A table of maximum atomic spin moments for crystals that contain rhodium

For 8 crystals that contain rhodium, the maximum atomic spin moments were calculated with r2SCAN in VASP, and the table gathers the results. Before these calculations, the crystal structures were relaxed with PBE+U. One column stands apart: the mean atomic mass follows from the composition, not from the calculations.

| crystal | structure | mean atomic mass (u) | max. spin moment of an atom (μB) |
|---|---|---|---|
| CoRhBO4 | Pnma | 33.81 | 2.7 |
| LaCo3Rh4O12 | Im-3 | 45.97 | 1.9 |
| Ba2CrRhO5 | Fmmm | 56.62 | 2.8 |
| Co2RhO4 | Cm | 40.68 | 2.7 |
| Sr3CoRhO6 | C2/c | 47.34 | 2.8 |
| NaCoRhF6 | P4_2nm | 33.20 | 2.8 |
| Mg3FeRhO6 | C2/c | 29.79 | 4.0 |
| Mg3NiRhO6 | R-3c | 30.05 | 1.6 |

No clear link between maximum atomic spin moment and mean atomic mass emerges from these rows. At the top stands Mg3FeRhO6, whose maximum atomic spin moment of 4.0 μB is the largest in the table. At the other end lies Mg3NiRhO6, at 1.6 μB.